Mean nearest-neighbour distance and net spin moment per atom across films with (11-20) faces, calculated values

The mean nearest-neighbour distance and net spin moment per atom of 17 films with (11-20) faces are tabulated below. I obtained them from calculations with PBEsol, carried out in VASP.

| crystal | crystal structure | film | mean nearest-neighbour distance (Å) | net moment per atom (μB) |
|---|---|---|---|---|
| SrEuAsI(11-20) | R3m | 8.9 Å | 3.0004 | 1.75 |
| RbGdSe2(11-20) | R-3m | 4.2 Å | 2.9002 | 1.75 |
| RbGdS2(11-20) | R-3m | 4.1 Å | 2.7685 | 1.75 |
| KGdS2(11-20) | R-3m | 8.1 Å | 2.7538 | 1.75 |
| Cr3Te2Se(11-20) | P-6m2 | 7.6 Å | 2.6364 | 1.98 |
| GdZnSi(11-20) | P-6m2 | 4.1 Å | 2.5869 | 2.45 |
| Al3Co(11-20) | R-3m | 5.6 Å | 2.4547 | 0.19 |
| CoRh(11-20) | R-3m | 5.2 Å | 2.4465 | 1.39 |
| NiCu(11-20) | R-3m | 7.4 Å | 2.3964 | 0.19 |
| CoCu(11-20) | R-3m | 8.6 Å | 2.3792 | 0.82 |
| FeNi(11-20) | WC type | 3.7 Å | 2.3780 | 1.81 |
| AlCo(11-20) | WC type | 5.4 Å | 2.3555 | 0.33 |
| Co3Ge2(11-20) | P-6m2 | 5.8 Å | 2.3479 | 0.54 |
| YTiC(11-20) | – | 7 Å, Ti at the surface | 2.1236 | 0.17 |
| TiN(11-20) | WC type | 8.6 Å | 2.0309 | 0.04 |
| CoPdO2(11-20) | R-3m | 5.6 Å | 1.8673 | 0.21 |
| CoPtO2(11-20) | R-3m | 4.2 Å | 1.8644 | 0.30 |

In general, a larger net spin moment per atom goes with a larger mean nearest-neighbour distance in this set, with some exceptions. Not every crystal fits. Compared with SrEuAsI(11-20), GdZnSi(11-20) has a larger net spin moment per atom (2.45 μB versus 1.75 μB) but a smaller mean nearest-neighbour distance (2.5869 Å versus 3.0004 Å). Co3Ge2(11-20) and Al3Co(11-20) do not follow the tendency either. With 0.54 μB against 0.19 μB, Co3Ge2(11-20) has the larger net spin moment per atom, but its mean nearest-neighbour distance is smaller, at 2.3479 Å compared with 2.4547 Å for Al3Co(11-20).